SIESTA was used with RPBE to calculate the density, formation energy and mean nearest-neighbour distance of the 11 crystals of two elements tabulated below. The column giving mean atomic mass is obtained from each formula and is not an outcome of the calculations.

| crystal | structure | density (g/cm³) | formation energy (eV/atom) | mean atomic mass (u) | mean nearest-neighbour distance (Å) |
|---|---|---|---|---|---|
| KBa3 | P6_3/mmc | 3.079 | 0.208 | 112.8 | 4.38 |
| Mg5Cd | P-62m | 2.845 | −0.052 | 39.0 | 3.16 |
| Zr2P | P-62m | 6.200 | −1.037 | 71.1 | 2.75 |
| ZrP | P6_3/mmc | 5.351 | −1.413 | 61.1 | 2.63 |
| Co3Pd | Cmmm | 9.403 | 0.096 | 70.8 | 2.60 |
| Al2Co | Fddd | 4.427 | −0.395 | 37.6 | 2.44 |
| Au2S3 | Fdd2 | 7.210 | 0.212 | 98.0 | 2.41 |
| InN | wurtzite | 6.329 | 0.072 | 64.4 | 2.22 |
| Al2O3 | R-3c | 3.818 | −2.819 | 20.4 | 1.88 |
| RbC8 | Fddd | 2.378 | −0.134 | 20.2 | 1.65 |
| BaC8 | Fddd | 3.337 | −0.160 | 25.9 | 1.63 |

The values of mean nearest-neighbour distance span from 1.63 Å (BaC8) up to 4.38 Å (KBa3). On the whole, mean atomic mass and mean nearest-neighbour distance rise together: where the mean atomic mass is higher, the mean nearest-neighbour distance tends to be larger as well. Au2S3 and Mg5Cd go against this tendency. The mean atomic mass of Au2S3 is higher (98.0 u compared with 39.0 u), but its mean nearest-neighbour distance, at 2.41 Å, is smaller than the 3.16 Å of Mg5Cd.